# Fermi velocity and density of states near the Fermi level calculated for crystals of space group P-6m2

This memo collects calculated Fermi velocity and density of states near the Fermi level for 10 crystals of space group P-6m2. The calculations were run with r2SCAN in VASP 6.6.1. Before these calculations, the structures were relaxed with LDA. The mean atomic mass in the table is not a result of the calculations. It follows directly from the formula.

```
crystal  mean Fermi velocity (×10⁵ m/s)  mean atomic mass (u)  DOS within 0.2 eV of the Fermi level (states/eV per atom)
ZrMoN2                              2.7                  53.8                                                      0.447
ZrNbN2                              4.4                  53.0                                                      0.366
Pd3Sn                               4.3                 109.5                                                      0.648
ZrHfN2                              6.6                  74.4                                                      0.236
TiVGe2                              4.5                  61.0                                                      0.575
ZrTiN2                              5.5                  41.8                                                      0.251
VBC                                 4.6                  24.6                                                      0.572
Ag3Bi                               9.4                 133.1                                                      0.346
TaPbSe2                             5.4                 136.5                                                      0.344
Au3Sn                              12.0                 177.4                                                      0.299
```

The density of states near the Fermi level and the Fermi velocity mostly move in opposite directions. A crystal with a higher density of states near the Fermi level usually has a lower Fermi velocity. Comparing TiVGe2 with ZrMoN2 shows an exception. The density of states near the Fermi level of TiVGe2 is higher (0.575 states/eV per atom against 0.447 states/eV per atom), while its Fermi velocity is higher (4.5 ×10⁵ m/s against 2.7 ×10⁵ m/s). At the upper end of the Fermi velocity values is Au3Sn, with 12.0 ×10⁵ m/s. At the lower end is ZrMoN2, with 2.7 ×10⁵ m/s.